This table brings together the mean nearest-neighbour distance, minimum optical phonon frequency and Young's modulus of 7 crystals of space group Cmmm. The numbers come from calculations with PET-OMAD-S in UPET.

```
crystal   mean nearest-neighbour distance (Å)  min. optical phonon at Γ (cm⁻¹)  Young's modulus (GPa)
VWO4                                   1.9319                            141.3                    329
Ta5WC6                                 2.2003                            -66.2                    392
Al3Pd5                                 2.5865                             57.6                    177
HfW3Si8                                2.6200                            105.8                    337
AlW                                    2.6898                             51.5                    224
BaLaAl8                                2.7728                             57.5                     46
Na3BiSe4                               2.9006                             44.6                     37
```

Sorting the table by mean nearest-neighbour distance shows that the Young's modulus mostly goes the other way, so a larger mean nearest-neighbour distance tends to go with a lower Young's modulus. Compare Ta5WC6 with VWO4: the mean nearest-neighbour distance is larger for Ta5WC6 (2.2003 Å against 1.9319 Å), while the Young's modulus is higher (392 GPa against 329 GPa). Al3Pd5 and HfW3Si8 have nearly the same mean nearest-neighbour distance (2.5865 Å and 2.6200 Å), but their values of Young's modulus differ clearly: 177 GPa against 337 GPa.

Negative values in this table of phonon frequencies are imaginary frequencies, listed with a minus sign by convention. Where they appear, the structure is not stable as given.